# Computed mean nearest-neighbour distance, net spin moment per atom and band gap of some crystals that contain oxygen

Using VASP, the mean nearest-neighbour distance, net spin moment per atom and band gap of 9 crystals that contain oxygen were calculated with LDA. The results are set out in the table below. The mean atomic mass needs no calculation of this kind, since it follows from the formula alone.

```
crystal             mean nearest-neighbour distance (Å)  net moment per atom (μB)  band gap (eV)  mean atomic mass (u)
Nd2CuO4 (I4/mmm)                                   2.13                     0.793            0.0                  59.4
Ba2TiMnO6 (P4/mmm)                                 2.09                     0.300            0.0                  47.3
Ba2LaFe3O9 (P-3m1)                                 2.07                     0.627            0.0                  48.3
V2InO4 (spinel)                                    2.03                     0.591            0.0                  40.1
SrHfFe2O6 (P4/mmm)                                 1.97                     0.305            0.0                  47.4
MgV4CdO8 (F-43m)                                   1.95                     0.141            0.0                  33.5
FeO (I-4m2)                                        1.88                     0.000            0.0                  35.9
VFeO4 (Cmmm)                                       1.85                     0.235            0.0                  28.5
Fe4SiGeO8 (F-43m)                                  1.81                     1.143            0.0                  32.3
```

The mean nearest-neighbour distance ranges from 1.81 Å for Fe4SiGeO8 to 2.13 Å for Nd2CuO4. As a rule, though not always, the crystals whose mean atomic mass is higher are also those whose mean nearest-neighbour distance is larger. Not every pair fits, however. For Ba2LaFe3O9 and Ba2TiMnO6 the mean atomic mass is 48.3 u and 47.3 u, and the mean nearest-neighbour distance is 2.07 Å and 2.09 Å, so the higher mean atomic mass here goes with the smaller mean nearest-neighbour distance.

Calculations with LDA generally underestimate band gaps compared with measurement.